# Calculated mean nearest-neighbour distance and minimum direct gap of crystals that contain lithium

We calculated the mean nearest-neighbour distance and minimum direct gap of 7 crystals that contain lithium with PBEsol, using VASP, and collected the results in the table.

| crystal | structure | mean nearest-neighbour distance (Å) | minimum direct gap (eV) |
|---|---|---|---|
| Li2FeO3 | Cmc2_1 | 1.810 | 0.278 |
| LiSb3O8 | P2_1/c | 1.984 | 1.129 |
| ThLi2N2 | P-3 | 2.108 | 2.266 |
| SrLi4P2 | R-3m | 2.585 | 1.726 |
| LiHf2BiO6 | R3 | 2.082 | 3.123 |
| Li8CeO6 | R-3 | 1.939 | 2.582 |
| Rb3LiO2 | Pn-3m | 2.789 | 1.065 |

Start with the extremes: the minimum direct gap is largest for LiHf2BiO6, at 3.123 eV, and smallest for Li2FeO3, at 0.278 eV. The mean nearest-neighbour distance does not follow the minimum direct gap in any clear way here.